### Crystals of space group Pc, with band gap, effective electron mass and density

Listed: band gap, effective electron mass and density of 11 crystals of space group Pc, computed with r2SCAN in VASP 6.6.1.

```
crystal     band gap (eV)  electron mass (mₑ)  density (g/cm³)
GaIn3N4             0.395                0.05             6.74
ZrSnS4              0.682                0.64             4.40
AlIn3N4             0.820                0.11             6.27
AlGaAg2Te4          1.015                0.11             5.57
ZnCd3Se4            1.181                0.10             5.47
Zn2SiSnN4           1.990                0.22             5.86
Ga4SnSe7            2.064                0.28             4.85
Li2MgSnSe4          2.384                0.38             3.80
Li2MgSnS4           3.085                0.49             2.66
Mg2SiGeN4           4.065                0.31             3.83
MgZnCl4             5.349                0.47             2.40
```

GaIn3N4 has the highest density in the table, at 6.74 g/cm³. MgZnCl4 has the lowest, at 2.40 g/cm³. Where the density is higher, the effective electron mass is usually smaller. Against this trend, the effective electron mass of ZrSnS4 (0.64 mₑ) is larger than that of Li2MgSnSe4 (0.38 mₑ), even though the density of ZrSnS4 (4.40 g/cm³) is higher than that of Li2MgSnSe4 (3.80 g/cm³). Another exception is given by Zn2SiSnN4 and ZnCd3Se4. The density of Zn2SiSnN4 is higher, at 5.86 g/cm³ against 5.47 g/cm³, but its effective electron mass of 0.22 mₑ is larger than that of ZnCd3Se4, which is 0.10 mₑ.